**A table of Poisson's ratio, minimum optical phonon frequency, formation energy and bulk modulus for crystals that contain palladium**

Using the unnamed code with PBEsol, I calculated the Poisson's ratio, minimum optical phonon frequency, formation energy and bulk modulus of 11 crystals that contain palladium, and these are the values.

<table>
<tr><th>crystal</th><th>structure</th><th>Poisson's ratio</th><th>min. optical phonon at Γ (cm⁻¹)</th><th>formation energy (eV/atom)</th><th>bulk modulus (GPa)</th></tr>
<tr><td>PdMoSi2</td><td>P4/mmm</td><td>0.416</td><td>50.3</td><td>−0.360</td><td>198.8</td></tr>
<tr><td>BaZnPdSb2</td><td>P4/nmm</td><td>0.323</td><td>51.1</td><td>−0.707</td><td>67.1</td></tr>
<tr><td>AlPd7</td><td>Fm-3m</td><td>0.359</td><td>65.5</td><td>−0.328</td><td>199.2</td></tr>
<tr><td>AgPdSn</td><td>I4/mmm</td><td>0.373</td><td>68.1</td><td>−0.289</td><td>120.5</td></tr>
<tr><td>ZnPdRuPb</td><td>P4mm</td><td>0.371</td><td>86.8</td><td>0.035</td><td>150.6</td></tr>
<tr><td>Ni3Pd</td><td>P6_3/mmc</td><td>0.355</td><td>98.3</td><td>0.056</td><td>217.3</td></tr>
<tr><td>NiPdSiGe</td><td>Pmc2_1</td><td>0.304</td><td>108.9</td><td>−0.505</td><td>163.8</td></tr>
<tr><td>BaPdSiGe2</td><td>I4mm</td><td>0.275</td><td>110.5</td><td>−0.620</td><td>84.4</td></tr>
<tr><td>PdIr3</td><td>Cu3Au type</td><td>0.295</td><td>111.9</td><td>0.181</td><td>337.2</td></tr>
<tr><td>Zr3Al3Ag2Pd</td><td>P-62m</td><td>0.297</td><td>114.1</td><td>−0.477</td><td>131.9</td></tr>
<tr><td>NiPd3</td><td>Cu3Au type</td><td>0.347</td><td>153.5</td><td>0.037</td><td>205.2</td></tr>
</table>

Of all entries, PdMoSi2 shows the highest Poisson's ratio, at 0.416, while the lowest Poisson's ratio belongs to BaPdSiGe2, at 0.275. Crystals with a higher minimum optical phonon frequency mostly have a lower Poisson's ratio.

This does not hold for ZnPdRuPb and BaZnPdSb2. With 86.8 cm⁻¹ against 51.1 cm⁻¹, ZnPdRuPb has the higher minimum optical phonon frequency, yet its Poisson's ratio is higher: 0.371 against 0.323. With a minimum optical phonon frequency of 50.3 cm⁻¹ for PdMoSi2 and 51.1 cm⁻¹ for BaZnPdSb2, the two are close, yet the Poisson's ratio differs clearly: 0.416 against 0.323.